### Selected crystals that contain germanium: calculated mean nearest-neighbour distance and minimum direct gap

For each of 12 crystals that contain germanium, the table gives the mean nearest-neighbour distance and minimum direct gap as calculated with PBE in the unnamed plane-wave code.

| crystal | mean nearest-neighbour distance (Å) | minimum direct gap (eV) |
|---|---|---|
| Si3GeO8 (C2/m) | 1.787 | 3.6 |
| Hf3GeO8 (C2/m) | 1.999 | 2.3 |
| TiGe3O8 (Immm) | 1.909 | 1.6 |
| GeC (R-3m) | 1.791 | 1.6 |
| TiGeO4 (Cmmm) | 1.928 | 1.2 |
| Si7Ge (Cm) | 2.371 | 0.9 |
| RbGeIBr2 (P4/mmm) | 3.052 | 0.5 |
| GeSnO4 (Pmmm) | 1.975 | 0.5 |
| Si3Ge (C2/m) | 2.380 | 0.4 |
| GeSnTe2 (R-3m) | 3.070 | 0.3 |
| Ti3GeO8 (P4/mmm) | 2.088 | 0.3 |
| MgGeSb2 (Pna2_1) | 2.710 | 0.2 |

Crystals with a larger mean nearest-neighbour distance tend to have a smaller minimum direct gap. A deviation: RbGeIBr2 has mean nearest-neighbour distance 3.052 Å and minimum direct gap 0.5 eV, while Ti3GeO8 has mean nearest-neighbour distance 2.088 Å and minimum direct gap 0.3 eV. Although the mean nearest-neighbour distance of RbGeIBr2 is larger, its minimum direct gap is larger.